Here we look at 8 point defects in crystals that contain selenium. Their maximum gap near the Fermi level, distance to the site's neighbours and change in volume per atom were calculated with r2SCAN in VASP and are given in the table.

| crystal | crystal structure | defect | max. gap near the Fermi level (eV) | mean distance to neighbours (Å) | change in volume (%) |
|---|---|---|---|---|---|
| VAg3Se3S | R3m | P-doped, cell of 32 atoms | 0.58 | 2.37 | -0.34 |
| CdCu2GeSe4 | I-42m | 25% As | 0.22 | 2.43 | -0.68 |
| GaCuSe2 | I-42d | Si-doped, cell of 32 atoms | 0.40 | 2.45 | 0.50 |
| ZnCd4Se5 | I-4m2 | 4% P | 1.06 | 2.49 | -0.55 |
| Cd3Se2S | R3 | As-doped, cell of 24 atoms | 0.99 | 2.60 | 0.86 |
| Cd2SeS | P3m1 | Te-doped, cell of 36 atoms | 0.86 | 2.78 | 1.17 |
| Cd3SeS2 | I-4m2 | Br-doped, cell of 30 atoms | 1.30 | 2.88 | 1.94 |
| SnPbTeSe | R3m | 25% Cl | 0.49 | 3.15 | 1.98 |

Of the crystals in the table, SnPbTeSe with 25% Cl has the largest distance to the site's neighbours, at 3.15 Å, and P-doped VAg3Se3S has the smallest distance to the site's neighbours, at 2.37 Å. The change in volume per atom and the distance to the site's neighbours mostly rise together here. The tendency does not hold everywhere. Compare P-doped VAg3Se3S and CdCu2GeSe4 with 25% As: the change in volume per atom is -0.34 % for P-doped VAg3Se3S and -0.68 % for CdCu2GeSe4 with 25% As, while the distance to the site's neighbours is 2.37 Å for P-doped VAg3Se3S and 2.43 Å for CdCu2GeSe4 with 25% As, so the distance to the site's neighbours of P-doped VAg3Se3S is smaller.